Mean nearest-neighbour distance, density of states near the Fermi level and work function of films with (110) faces

We ran PBEsol calculations in VASP for 13 films with (110) faces, and the table gives their mean nearest-neighbour distance, density of states near the Fermi level and work function.

```
crystal        crystal structure                     film  mean nearest-neighbour distance (Å)  DOS within 0.2 eV of the Fermi level (states/eV per atom)  work function (eV)
NiCu(110)                 P4/mmm                    5.2 Å                               2.4400                                                      1.743               4.976
AlGaCo2(110)              P4/mmm                    8.0 Å                               2.4117                                                      0.729               4.950
Fe2Pt3Si(110)                  –  11 Å, Si at the surface                               2.5970                                                      0.575               4.905
TiMo(110)              CsCl type                    6.6 Å                               2.6637                                                      1.305               4.708
AlCu2Ag2(110)               I4mm                    6.3 Å                               2.5302                                                      0.371               4.627
InPd(110)              CsCl type                   13.8 Å                               2.7657                                                      0.418               4.620
Ti2AlRu(110)              P4/mmm                    4.4 Å                               2.5452                                                      1.448               4.600
Ti2AlMo(110)             Heusler                   11.1 Å                               2.6619                                                      0.970               4.463
Al2Cu(110)                  Pmmm                    6.5 Å                               2.6278                                                      0.416               4.344
LiAuPt2(110)                   –   8 Å, Li at the surface                               2.6730                                                      0.534               4.296
Al3In2(110)                    –   7 Å, In at the surface                               2.8141                                                      0.500               3.962
PbBi(110)                      –  12 Å, Pb at the surface                               3.3739                                                      0.609               3.877
Cs(110)                        –   8 Å, Cs at the surface                               5.3647                                                      1.190               2.045
```

Cs(110) tops the table in mean nearest-neighbour distance with 5.3647 Å, while AlGaCo2(110) comes last with 2.4117 Å. Crystals with a larger work function mostly have a smaller mean nearest-neighbour distance. The tendency does not hold for TiMo(110) and Ti2AlRu(110). The work function of TiMo(110) is larger, at 4.708 eV against 4.600 eV, but its mean nearest-neighbour distance is larger: 2.6637 Å against 2.5452 Å.